# Density and lattice parameter a across crystals of space group P-6m2 that contain selenium

For 11 crystals of space group P-6m2 that contain selenium, the table gives the density and lattice parameter a as SevenNet-0 calculations in SevenNet 0.13.0 yield them.

<table>
<tr><th>crystal</th><th>density (g/cm³)</th><th>a (Å)</th></tr>
<tr><td>Ni2TeSe</td><td>7.9</td><td>3.8580</td></tr>
<tr><td>TaCdSe2</td><td>7.9</td><td>3.4478</td></tr>
<tr><td>TaInSe2</td><td>7.8</td><td>3.4469</td></tr>
<tr><td>Fe2TeSe</td><td>7.6</td><td>3.9855</td></tr>
<tr><td>Cu2TeSe</td><td>7.4</td><td>3.9797</td></tr>
<tr><td>Cd2TeSe</td><td>6.7</td><td>4.1921</td></tr>
<tr><td>In4SeSO4</td><td>6.7</td><td>3.7319</td></tr>
<tr><td>Zn2TeSe</td><td>6.4</td><td>3.9148</td></tr>
<tr><td>Cd2SeS</td><td>6.2</td><td>3.9758</td></tr>
<tr><td>AlGaIn2Se6</td><td>5.2</td><td>4.2822</td></tr>
<tr><td>K2SeO</td><td>2.6</td><td>4.8468</td></tr>
</table>

On the whole, the density falls as the lattice parameter a rises: where the lattice parameter a is larger, the density is mostly lower. Compare Fe2TeSe with Zn2TeSe: the lattice parameter a of Fe2TeSe, 3.9855 Å, exceeds that of Zn2TeSe, 3.9148 Å, yet the density of Fe2TeSe, 7.6 g/cm³, is higher than the 6.4 g/cm³ of Zn2TeSe. K2SeO has the largest lattice parameter a in the table, 4.8468 Å, and TaInSe2 the smallest, 3.4469 Å.